I ran optB86b-vdW calculations in VASP for 6 crystals that contain silicon, and the table gives the resulting Poisson's ratio, Debye temperature, Young's modulus and mean nearest-neighbour distance.

| crystal | Poisson's ratio | elastic Debye temperature (K) | Young's modulus (GPa) | mean nearest-neighbour distance (Å) |
|---|---|---|---|---|
| SiC (zinc blende) | 0.1648 | 1143 | 432 | 1.8939 |
| SiGe (zinc blende) | 0.2139 | 442 | 130 | 2.4249 |
| MoSiGe (P3_212) | 0.2243 | 553 | 308 | 2.6156 |
| AlRu2Si (P4/mmm) | 0.2824 | 543 | 312 | 2.5379 |
| ScSi3 (Cu3Au type) | 0.3024 | 472 | 113 | 2.8019 |
| NiSi2 (fluorite) | 0.3546 | 443 | 127 | 2.3509 |

In terms of Debye temperature, SiC was at the top with 1143 K and SiGe at the bottom with 442 K. Crystals with a higher Young's modulus mostly had a higher Debye temperature as well. One exception was SiGe: its Young's modulus was higher than that of ScSi3 (130 GPa against 113 GPa), yet its Debye temperature was lower (442 K against 472 K).